The rows hold 8 films with (010) faces. Their mean nearest-neighbour distance, work function, band gap and surface energy are calculated values, obtained with r2SCAN in VASP.

```
crystal,crystal structure,film,mean nearest-neighbour distance (Å),work function (eV),band gap (eV),surface energy (J/m²)
Zr2HfN3(010),Immm,9.1 Å,2.205,1.9,0.000,1.7
HfWO4(010),Cmmm,10.4 Å,1.981,3.0,0.000,1.1
HfTiSiGe(010),P2_1/m,7.4 Å,2.541,3.8,0.000,1.8
Ta5NbC3N3(010),Amm2,9.1 Å,2.052,4.4,0.000,3.4
W2MoSi4Ge2(010),C2/m,9.1 Å,2.545,4.4,0.000,2.2
TiGe2(010),Fddd,8.5 Å,2.590,4.5,0.000,1.3
PdGe(010),Pnma,7.1 Å,2.460,4.5,0.000,1.2
MgZnO2(010),Cmmm,7.8 Å,1.895,5.2,0.000,3.5
```

No crystal in the table exceeds TiGe2(010) in mean nearest-neighbour distance, at 2.590 Å. None falls below MgZnO2(010), at 1.895 Å. No clear link between mean nearest-neighbour distance and surface energy appears here.